The Debye temperature, band gap and elastic constant C33 reported here for 6 crystals that contain sulfur are calculated values. They were obtained with VASP, using r2SCAN.

```
crystal            elastic Debye temperature (K)  band gap (eV)  C33 (GPa)
Y4As2S3 (P-6m2)                              313           0.00        139
AlCd2AgS4 (I-42m)                            245           1.78         76
Cd2HgTeS2 (P3m1)                             171           0.00         82
NbCu3S4 (I-42m)                              270           0.52        106
GeS2 (I-42d)                                 262           2.98         46
NiS (P4_2/mmc)                               316           0.00        267
```

The elastic constants C33 and band gaps in the table are broadly anticorrelated: crystals with a higher elastic constant C33 mostly show a smaller band gap. One deviation from the trend is found when NbCu3S4 is compared with Cd2HgTeS2: with a higher elastic constant C33 (106 GPa against 82 GPa), NbCu3S4 nevertheless has a band gap that is larger (0.52 eV against 0.00 eV).